## Computed density and volume per atom for crystals of space group P3m1 that contain phosphorus

For 11 crystals of space group P3m1 that contain phosphorus, the density and volume per atom given here were obtained from SevenNet-0 calculations carried out with SevenNet 0.13.0. The column of mean atomic masses is taken from the formulas and does not come from the calculations.

```
crystal,density (g/cm³),mean atomic mass (u),volume per atom (Å³)
Li3LaBiP,5.20,66.6,21.26
B3Sb2P,5.19,51.2,16.38
In3Sb2P,5.17,103.2,33.11
In3TlP4,5.15,84.1,27.10
Ga2SbP,4.88,73.0,24.88
GaIn3P4,4.47,67.3,24.97
Ga3P2N,4.36,47.5,18.12
Li3LaSbP,4.19,52.1,20.65
Li3LaAsP,3.91,44.3,18.80
GaBP2,3.78,35.6,15.63
Al3SbP2,3.15,44.1,23.28
```

Of all the crystals in the table, Li3LaBiP shows the highest density (5.20 g/cm³) and Al3SbP2 the lowest (3.15 g/cm³). In general, a higher density goes along with a higher mean atomic mass in this set. Li3LaBiP and In3TlP4 go against this: Li3LaBiP has the higher density of the two (5.20 g/cm³ against 5.15 g/cm³), yet its mean atomic mass is lower (66.6 u against 84.1 u). All densities here follow from the relation density = mean atomic mass / volume per atom, where a mass in u and a volume in Å³ give g/cm³ once the ratio is multiplied by 1.6605. Although the density of B3Sb2P (5.19 g/cm³) is almost equal to that of In3Sb2P (5.17 g/cm³), their mean atomic masses differ markedly, at 51.2 u and 103.2 u.